For 10 films with (0001) faces, the band gap and ionisation energy were calculated with PBE using CP2K, and the results are collected below. Crystal structures were taken from earlier PBEsol relaxations.

```
crystal          crystal structure                    film  band gap (eV)  ionisation energy (eV)
Na3Sb(0001)               P6_3/mmc                   9.5 Å          0.643                     2.9
Ge(0001)                  P6_3/mmc         6.6 Å, H-capped          0.708                     4.6
Si15P2N18(0001)                  –   7 Å, P at the surface          1.453                     5.9
GaInO3(0001)                   R-3                  14.1 Å          1.754                     6.3
LaCl3(0001)                 P6_3/m                   6.5 Å          4.062                     6.8
LiNbO3(0001)                   R-3                   9.4 Å          4.048                     6.9
Sc2O3(0001)                  P-3m1                  16.6 Å          3.725                     7.0
Ga2O3(0001)                      –  9 Å, Ga at the surface          2.878                     7.0
SiO2(0001)                  P3_221                   5.5 Å          3.743                     8.3
GeO2(0001)                  P3_221                  15.2 Å          3.485                     8.4
```

The ionisation energy is highest for GeO2(0001), at 8.4 eV, and lowest for Na3Sb(0001), at 2.9 eV. In most cases, the higher the ionisation energy, the larger the band gap.

Exceptions exist. One is GeO2(0001), whose ionisation energy of 8.4 eV is higher than the 6.8 eV of LaCl3(0001), while its band gap of 3.485 eV is smaller than the 4.062 eV of LaCl3(0001). Grouping the crystals by whether they contain oxygen gives a mean ionisation energy of 7.3 eV for the 6 that do and 5.0 eV for the others.